### Computed density of states near the Fermi level and surface energy for films with (0001) faces

Below are the density of states near the Fermi level and surface energy of 11 films with (0001) faces. All values come from calculations with LDA in VASP.

```
crystal	crystal structure	film	DOS within 0.2 eV of the Fermi level (states/eV per atom)	surface energy (J/m²)
Bi(0001)	R-3m	7.7 Å	0.13	0.34
Ge(0001)	hcp	5.0 Å	0.28	0.41
Mg3Sn(0001)	P6_3/mmc	10.3 Å	0.36	0.56
LiHg3(0001)	P6_3/mmc	7.1 Å	0.41	0.64
Mo2P2O(0001)	R-3m	12.4 Å	0.78	1.07
Ti3AgS3(0001)	P6_3/mmc	6.7 Å	1.09	1.07
Ag(0001)	P6_3/mmc	11.7 Å	0.28	1.16
Ni3Sn(0001)	P6_3/mmc	4.2 Å	1.35	1.75
Fe3Ge(0001)	P6_3/mmc	8.1 Å	1.25	2.05
Ni(0001)	hcp	12.1 Å	1.98	2.41
TaSi2(0001)	P6_222	4.4 Å	0.61	2.48
```

Taken over the whole table, a higher surface energy is mostly found together with a higher density of states near the Fermi level. The tendency does not hold for Ni3Sn(0001) and TaSi2(0001). Of the two, Ni3Sn(0001) has the higher density of states near the Fermi level (1.35 states/eV per atom against 0.61 states/eV per atom), while its surface energy is lower: 1.75 J/m² against 2.48 J/m². Also at odds with the tendency are LiHg3(0001) and Ag(0001). With 0.41 states/eV per atom against 0.28 states/eV per atom, LiHg3(0001) has the higher density of states near the Fermi level, while its surface energy is lower (0.64 J/m² compared with 1.16 J/m² for Ag(0001)). Of all entries, TaSi2(0001) shows the highest surface energy and Bi(0001) the lowest, with 2.48 J/m² and 0.34 J/m² respectively.